The density of states near the Fermi level and lattice parameter a of crystals of space group Fm-3m that contain oxygen, as calculated

For 19 crystals of space group Fm-3m that contain oxygen, I calculated the density of states near the Fermi level and lattice parameter a with PBEsol in VASP, and the results are in the table below. Only the mean atomic mass is not a result of the calculations, since it follows from the formula.

```
crystal    DOS within 0.2 eV of the Fermi level (states/eV per atom)  mean atomic mass (u)   a (Å)
Nd2AlFeO6                                                      1.804                  46.7  7.4515
Ce2AlFeO6                                                      1.147                  45.9  7.4564
Sr2CuAsO6                                                      0.575                  41.0  7.6733
ZrV2PbO6                                                       0.554                  49.6  7.5834
SrRu2SnO6                                                      0.551                  50.4  7.8237
CaZrTi2O6                                                      0.526                  32.3  7.6445
SrRu2PbO6                                                      0.509                  59.3  7.8483
Sr2FeCoO6                                                      0.422                  38.6  7.5613
HfNbPb2O6                                                      0.412                  78.2  8.1463
NaTiTa2O6                                                      0.404                  52.9  7.8967
LaYTi2O6                                                       0.386                  42.0  7.7511
Ba2ZrMoO6                                                      0.380                  55.8  8.2094
NaTa2BiO6                                                      0.350                  69.0  8.0007
V2SnPbO6                                                       0.345                  52.4  7.6733
Ba2PdWO6                                                       0.310                  66.1  8.1928
Sr2PdWO6                                                       0.296                  56.1  8.0684
CsLaTa2O6                                                      0.294                  73.0  8.1225
AgW2O6                                                         0.155                  63.5  7.6999
NaW2O6                                                         0.145                  54.1  7.6851
```

The largest lattice parameter a belongs to Ba2ZrMoO6 (8.2094 Å), while Nd2AlFeO6 has the smallest (7.4515 Å). Crystals with a higher mean atomic mass mostly have a larger lattice parameter a as well, though not in every case. Against this, NaTa2BiO6 has a higher mean atomic mass than Ba2ZrMoO6 (69.0 u against 55.8 u), while its lattice parameter a is smaller: 8.0007 Å against 8.2094 Å. Comparing Nd2AlFeO6 with CaZrTi2O6 also breaks the pattern. With 46.7 u, Nd2AlFeO6 has the higher mean atomic mass of the two (against 32.3 u for CaZrTi2O6), while its lattice parameter a of 7.4515 Å is smaller than the 7.6445 Å of CaZrTi2O6. Averaged over the 3 crystals that contain iron, the lattice parameter a comes to 7.4897 Å. For the rest it is 7.8762 Å.